For 11 germanium vacancies we ran MACE-MPA-0 calculations in MACE 0.3.16. The table shows the resulting maximum shift of a host atom and outward shift of the neighbours.

```
crystal    crystal structure                                                      defect  max. shift of a host atom (Å)  mean outward shift of neighbours (Å)
GeC                   P6_3mc                  Ge vacancy (site 1 of 2), cell of 31 atoms                           0.21                                 0.168
SiGe3O8                 Immm                  Ge vacancy (site 2 of 2), cell of 35 atoms                           0.10                                 0.060
MoSiGe                  I4mm                                Ge vacancy, cell of 26 atoms                           0.10                                -0.002
Pt8Si5Ge3                 Pm  Ge vacancy (next to 1 Ge, 6 Pt and 1 Si), cell of 31 atoms                           0.17                                -0.034
NbNiGe2               P4/nmm                  Ge vacancy (4-fold site), cell of 31 atoms                           0.15                                -0.143
Si3Ge4Sn                 R3m                  Ge vacancy (site 2 of 4), cell of 31 atoms                           0.42                                -0.200
SiGeSn                  P3m1        Ge vacancy (next to 3 Ge and 1 Si), cell of 35 atoms                           0.52                                -0.314
Si7Ge3                   R3m                  Ge vacancy (site 3 of 3), cell of 29 atoms                           0.40                                -0.352
Si3Ge2                  R-3m                 Ge vacancy (next to 4 Ge), cell of 29 atoms                           0.38                                -0.360
SiGe2Sn                   Pm                  Ge vacancy (site 1 of 6), cell of 23 atoms                           2.31                                -0.545
SiGe4                   R-3m                  Ge vacancy (site 1 of 4), cell of 29 atoms                           2.13                                -0.592
```

If you compare pairs of crystals, the one with the larger outward shift of the neighbours mostly has the smaller maximum shift of a host atom. Not every pair follows this. For the Ge vacancy in GeC the outward shift of the neighbours is 0.168 Å and the maximum shift of a host atom is 0.21 Å. For the Ge vacancy in MoSiGe they are -0.002 Å and 0.10 Å. So the larger outward shift of the neighbours here comes with the larger maximum shift of a host atom. Likewise, the Ge vacancy in Si3Ge4Sn and the Ge vacancy in Si3Ge2 do not follow the pattern. Although the outward shift of the neighbours of the Ge vacancy in Si3Ge4Sn (-0.200 Å) is larger than that of the Ge vacancy in Si3Ge2 (-0.360 Å), the maximum shift of a host atom of the Ge vacancy in Si3Ge4Sn (0.42 Å) is larger than that of the Ge vacancy in Si3Ge2 (0.38 Å).